## Calculated ionisation energy, band gap and electron affinity for sheets that contain sulfur

The table below lists the ionisation energy, band gap and electron affinity of 9 sheets that contain sulfur, all calculated with PBE0@PBE in GPAW. These calculations start from structures that had already been relaxed with r2SCAN+D3(BJ).

```
crystal            form  ionisation energy (eV)  band gap (eV)  electron affinity (eV)
W3MoS8     single layer                    6.39            3.1                     3.3
WMoS4      single layer                    6.42            3.0                     3.4
Hf3Se5S    single layer                    6.47            2.2                     4.2
Zr2Se3S        2 layers                    6.54            2.1                     4.5
GaS            4 layers                    6.55            3.2                     3.4
HfS3       single layer                    6.83            2.7                     4.1
Hf2SeS3        3 layers                    6.87            2.4                     4.5
InS            2 layers                    6.92            2.8                     4.1
Zr2PtSnS8      2 layers                    7.39            2.6                     4.8
```

The largest electron affinity in the table belongs to Zr2PtSnS8 (4.8 eV), and the smallest to W3MoS8 (3.3 eV). There is a general tendency for the band gap to be smaller in crystals whose electron affinity is larger, with some exceptions.

Zr2PtSnS8 and Hf3Se5S break the pattern: Zr2PtSnS8 has the larger electron affinity of the two (4.8 eV versus 4.2 eV), and still its band gap (2.6 eV) is larger than that of Hf3Se5S (2.2 eV). Averaged over the 3 crystals that contain selenium, the electron affinity is 4.4 eV, compared with 3.8 eV for the rest.